Crystals that contain rubidium compared by net spin moment per atom, volume per atom and band gap on the k-point mesh

For 7 crystals that contain rubidium, net spin moment per atom, volume per atom and band gap on the k-point mesh were computed using PBE+U in VASP, and the results are collected below. Gaps under 0.1 eV are given as zero.

```
crystal                net moment per atom (μB)  volume per atom (Å³)  gap on the k-point mesh (eV)
RbNa2Ni3F9 (P6_3/mmc)                     0.000                  13.6                           5.3
RbGaNiF6 (Imma)                           0.000                  15.4                           4.5
Rb2Cr2Al2O7 (P-3m1)                       0.000                  21.0                           2.3
Rb2V2CrO7 (P-42_1m)                       0.333                  19.5                           2.1
Rb2LiCrF6 (Fm-3m)                         0.300                  14.5                           4.1
Rb3CoNiO4 (Cmcm)                          0.222                  18.5                           2.0
Rb2MnAgF6 (Fm-3m)                         0.400                  16.7                           0.0
```

Broadly, where the net spin moment per atom is larger, the band gap on the k-point mesh is smaller. Not every pair fits. Rb2V2CrO7 has 0.333 μB for the net spin moment per atom and Rb3CoNiO4 has 0.222 μB, but the band gap on the k-point mesh of Rb2V2CrO7 (2.1 eV) is larger than that of Rb3CoNiO4 (2.0 eV). The 3 crystals that contain nickel have a mean net spin moment per atom of 0.074 μB. The others average 0.258 μB.